Calculations with PBE0 in VASP supply the minimum direct gaps of 19 crystals that contain sulfur, and these values make up the table below. Before these calculations, the structures were relaxed with a different method, PBE. The mean atomic mass requires no calculation of the kind described above, since it is fixed by the formula.

```
crystal               mean atomic mass (u)  minimum direct gap (eV)
Cd2TeS (P-4m2)                       96.12                    1.937
In4Te2SeS (Pm)                      103.19                    2.425
MgCd3Te2S2 (P3m1)                    85.11                    1.745
Al5AuS8 (F-43m)                      42.03                    2.803
BaLa3Sb3S (P-6m2)                   118.93                    2.318
Zn5HgS6 (P3m1)                       59.99                    2.604
Na2S (Pnma)                          26.01                    3.836
Pb6Se5S (P2/m)                      139.18                    1.512
Hg2TeS (P-4m2)                      140.21                    0.554
CdS (zinc blende)                    72.23                    2.719
AlAgSeS (I2_12_12_1)                 61.47                    3.295
TiSO5 (Pnma)                         22.85                    4.324
HfTiS4 (Pc)                          59.10                    2.121
Zn4CdS5 (R3m)                        53.42                    3.294
ZnHgTeS (R3m)                       106.41                    1.128
Zn4HgS5 (R3m)                        62.24                    2.517
Cd2SeS (Cm)                          83.96                    2.374
HfSeS (R3m)                          96.51                    1.739
Al5AgS8 (F-43m)                      35.66                    3.068
```

- A higher mean atomic mass is generally accompanied by a smaller minimum direct gap in this table.
- The tendency does not hold in every case. Compare CdS and HfTiS4: the former has the higher mean atomic mass (72.23 u against 59.10 u), but its minimum direct gap is larger (2.719 eV against 2.121 eV).
- A further exception should be recorded. Of In4Te2SeS and MgCd3Te2S2, it is In4Te2SeS that has the higher mean atomic mass (103.19 u, compared with 85.11 u for MgCd3Te2S2). Nevertheless, its minimum direct gap is larger, with 2.425 eV for In4Te2SeS and 1.745 eV for MgCd3Te2S2.
- Averaged over the 5 crystals that contain tellurium, the minimum direct gap is 1.558 eV. For the remaining crystals the mean is 2.752 eV.
- The minimum direct gap is largest for TiSO5, which reaches 4.324 eV, and smallest for Hg2TeS, which has 0.554 eV.

Whether each of these crystals can be made is not settled by calculations of this kind. Some of them exist only on paper.